For 10 point defects in crystals that contain iron, the density of states near the Fermi level and maximum atomic spin moment were obtained from r2SCAN calculations carried out with VASP 6.6.1, and the results are collected in the following table. The atomic positions and cell shapes had been optimized beforehand with PBEsol.

```
crystal     crystal structure                        defect  DOS within 0.4 eV of the Fermi level (states/eV per atom)  max. spin moment of an atom (μB)
MnFeNi4Pd2                 Pm                        25% Pt                                                       0.51                             3.901
Fe5Co4Ni               P4/mmm                        20% Cu                                                       0.59                             3.006
Fe2NiPd                P4/mmm                        25% Co                                                       0.66                             2.992
FeNi2                  I4/mmm                        20% Co                                                       0.73                             2.924
Fe6Ge2B                 P-62m  Ge vacancy, cell of 26 atoms                                                       0.52                             2.684
Fe3Co                    R-3m                        20% Ni                                                       0.47                             2.681
Fe                        hcp    Zn-doped, cell of 36 atoms                                                       0.98                             2.625
Fe3Ge              Cu3Au type                        25% Si                                                       0.51                             2.580
ScFe2                P6_3/mmc                      12.5% Mn                                                       0.74                             2.169
LiFeAs                 P4/nmm                        25% Ga                                                       0.59                             2.165
```

Of all the entries, MnFeNi4Pd2 with 25% Pt shows the largest maximum atomic spin moment (3.901 μB) and LiFeAs with 25% Ga the smallest (2.165 μB). Knowing the maximum atomic spin moment of a crystal in the table gives little indication of its density of states near the Fermi level.